## Density and mean nearest-neighbour distance of crystals that contain rhodium

Below are density and mean nearest-neighbour distance of 18 crystals that contain rhodium. None of the values is measured. They were computed in CP2K with PBE. The mean atomic mass is not a calculated result. It follows from the formula.

```
crystal               mean atomic mass (u)  density (g/cm³)  mean nearest-neighbour distance (Å)
PtRhPb4 (I422)                         188            13.02                               2.9856
RhIr (P4/mmm)                          148            17.18                               2.7191
HfRh3 (Cu3Au type)                     122            13.17                               2.7901
HfCo2RhIr3As4 (Amm2)                   116            12.77                               2.4611
CuRh (WC type)                          83            10.26                               2.6652
Al4Rh3Ir (Im-3m)                        76             9.28                               2.6053
RhSi (P2_1/c)                           65             8.02                               2.4280
LaRhSi3 (I4mm)                          65             5.92                               2.5542
AlCu2Rh (P4/mmm)                        64             8.17                               2.5641
PtRhO4 (Cmmm)                           60             9.08                               1.9913
Al4Rh3 (I4/mmm)                         60             6.58                               2.5496
Al4CoRh2Ru (P4mm)                       59             7.52                               2.5509
RhS2 (Pa-3)                             56             5.78                               2.2805
Sr4TaRhO8 (C2/m)                        54             6.18                               2.1447
Rh2O3 (R-3c)                            51             7.69                               2.0572
Al3NiRh (P3m1)                          49             5.42                               2.4922
Sr4NbRhO8 (C2/m)                        48             5.43                               2.1508
Li2ScRhO4 (P-3m1)                       28             3.78                               1.8589
```

The mean nearest-neighbour distance spans from 1.8589 Å for Li2ScRhO4 to 2.9856 Å for PtRhPb4. Sorting by mean nearest-neighbour distance roughly sorts by mean atomic mass too. The crystals with a larger mean nearest-neighbour distance mostly show a higher mean atomic mass. Not every pair fits. For Al3NiRh, the mean nearest-neighbour distance is 2.4922 Å, larger than the 1.9913 Å of PtRhO4. Its mean atomic mass of 49 u is lower than the 60 u of PtRhO4. One more case is AlCu2Rh against HfCo2RhIr3As4. For mean nearest-neighbour distance, AlCu2Rh has 2.5641 Å and HfCo2RhIr3As4 has 2.4611 Å. For mean atomic mass, AlCu2Rh has 64 u and HfCo2RhIr3As4 has 116 u. AlCu2Rh thus combines the larger mean nearest-neighbour distance with the lower mean atomic mass. By mean nearest-neighbour distance, HfCo2RhIr3As4 and Al3NiRh are almost equal, at 2.4611 Å and 2.4922 Å. By mean atomic mass, they are not, at 116 u and 49 u.